Density and mean nearest-neighbour distance of crystals that contain gallium

The table lists the density and mean nearest-neighbour distance of 7 crystals that contain gallium, calculated with GAM in VASP 6.6.1. Unlike the other quantities, the mean atomic mass is obtained from the formula rather than from the calculations.

```
crystal    structure  density (g/cm³)  mean atomic mass (u)  mean nearest-neighbour distance (Å)
Al3GaP2N2     I4/mmm             3.98                    30                                2.284
AlGaPN         I-4m2             4.52                    35                                2.288
GaP        rock salt             4.90                    50                                2.575
AlGa3P2N2     I4/mmm             5.06                    41                                2.355
InGaZnO4         R3m             5.99                    45                                2.026
Zr6Ga2Ni       P-62m             6.79                    83                                2.809
VGa             Cmcm             7.06                    60                                2.538
```

The lowest density in the table is that of Al3GaP2N2 (3.98 g/cm³), and the highest density is that of VGa (7.06 g/cm³). A higher mean atomic mass generally goes with a higher density in this set. The tendency does not hold for GaP relative to AlGa3P2N2: with 50 u against 41 u, GaP has the higher mean atomic mass, but its density of 4.90 g/cm³ is lower than that of AlGa3P2N2, 5.06 g/cm³. Density equals the mean atomic mass divided by the volume per atom. For GaP the heavier atoms are more than offset by the larger volume per atom, 17.1 Å³ against 13.4 Å³ for AlGa3P2N2, so GaP is the less dense of the two. A mean density of 4.62 g/cm³ is found for the 4 crystals that contain phosphorus, against 6.61 g/cm³ for the rest.